Listed below are 12 crystals that contain phosphorus with their bulk modulus and volume per atom, calculated in CP2K at the optB88-vdW level.

```
crystal       structure  bulk modulus (GPa)  volume per atom (Å³)
MoP             WC type                 212                  14.7
TaP              I4_1md                 201                  16.0
La4PTe3           Pm-3m                  62                  32.9
WP              WC type                 232                  14.8
AlP         zinc blende                  82                  20.8
In3As2P           I-4m2                  51                  28.9
Al2PN              P3m1                 110                  15.3
Al2Ga2Sb3P         Cmm2                  52                  27.7
PtP2               Pa-3                 168                  16.1
GaBP2             P-4m2                 109                  16.1
In2AsP            P-4m2                  53                  28.3
Al6Sb3As2P           Cm                  58                  26.3
```

Of all entries, WP has the highest bulk modulus (232 GPa) and In3As2P the lowest bulk modulus (51 GPa). In most cases, a higher bulk modulus goes with a smaller volume per atom. La4PTe3 and Al2Ga2Sb3P depart from this tendency. The bulk modulus of La4PTe3 is higher (62 GPa against 52 GPa), but its volume per atom is larger (32.9 Å³ against 27.7 Å³). The 3 crystals that contain arsenic have a mean bulk modulus of 54 GPa, the others a mean of 136 GPa.